### Calculated defect formation energy and maximum shift of a host atom of point defects in crystals that contain scandium

Below are the defect formation energy and maximum shift of a host atom for 17 point defects in crystals that contain scandium. I obtained every value from PET-MAD-S 1.6 calculations run in UPET.

| crystal | crystal structure | defect | defect formation energy (eV) | max. shift of a host atom (Å) |
|---|---|---|---|---|
| YSc2N3 | P2/m | F interstitial, cell of 25 atoms | -1.39 | 1.73 |
| Sc3AlCu2 | P4/mmm | Sc vacancy (8-fold site), cell of 23 atoms | 2.38 | 1.19 |
| LiScSn | half-Heusler | Sc vacancy, cell of 23 atoms | 0.42 | 0.91 |
| ScAlAg2 | Heusler | Sc vacancy, cell of 31 atoms | 1.49 | 0.83 |
| Sc7P3 | P6_3mc | Sc interstitial, cell of 41 atoms | 3.86 | 0.63 |
| NaMg4Sc | F-43m | C interstitial, cell of 25 atoms | 0.74 | 0.56 |
| Sr2Sc2As2C | P-6m2 | Sc vacancy (6-fold site), cell of 27 atoms | 4.45 | 0.34 |
| ScZr2C3 | I4/mmm | B interstitial, cell of 31 atoms | -0.44 | 0.28 |
| Sc4Ir7Si6 | Im-3m | Si vacancy, cell of 33 atoms | 3.15 | 0.18 |
| ScNbSi2 | Pmc2_1 | Si vacancy (next to 3 Nb, 4 Sc and 2 Si), cell of 31 atoms | 2.25 | 0.17 |
| ScN | rock salt | Sc vacancy, cell of 31 atoms | 4.32 | 0.12 |
| ScNbB2 | Pmn2_1 | Sc vacancy, cell of 31 atoms | 4.04 | 0.09 |
| ScNbC2 | R-3m | Sc vacancy, +1% biaxial strain in the (0001) plane, cell of 27 atoms | 7.76 | 0.08 |
| ScInN2 | R-3m | Sc-on-In antisite, cell of 28 atoms | -4.57 | 0.05 |
| MgSc | CsCl type | Mg-on-Sc antisite, cell of 32 atoms | 0.06 | 0.03 |
| Sc2ZnAl | Heusler | Zn-on-Al antisite, cell of 32 atoms | 0.15 | 0.03 |
| ScIn3 | Cu3Au type | In-on-Sc antisite, cell of 32 atoms | 2.79 | 0.01 |

Of the crystals in the table, the F interstitial in YSc2N3 has the largest maximum shift of a host atom (1.73 Å) and the In-on-Sc antisite in ScIn3 the smallest maximum shift of a host atom (0.01 Å). In this table, the maximum shift of a host atom and the defect formation energy show no clear connection.